## Computed effective hole mass and density in crystals of space group I-4 that contain nitrogen

Here we consider 9 crystals of space group I-4 that contain nitrogen and report their effective hole mass and density, which were calculated at the PBEsol level with Quantum ESPRESSO.

| crystal | hole mass (mₑ) | density (g/cm³) |
|---|---|---|
| AlGaIn2N4 | 0.32 | 6.126 |
| Mg2SiSnN4 | 1.06 | 4.266 |
| Y2AlGaN4 | 1.13 | 5.375 |
| Si5PbN8 | 1.23 | 5.098 |
| YAlGa2N4 | 1.74 | 5.151 |
| AlGa4N5 | 0.43 | 5.575 |
| ScAl2GaN4 | 2.32 | 4.026 |
| Sc2AlGaN4 | 2.64 | 4.031 |
| Zn2GaPN4 | 1.00 | 5.653 |

The highest density in the table belongs to AlGaIn2N4 (6.126 g/cm³), and the lowest to ScAl2GaN4 (4.026 g/cm³). Crystals with a larger effective hole mass tend to have a lower density. Not every pair follows this pattern. Although YAlGa2N4 has a larger effective hole mass than Mg2SiSnN4, 1.74 mₑ versus 1.06 mₑ, its density of 5.151 g/cm³ is higher than that of Mg2SiSnN4, which is 4.266 g/cm³.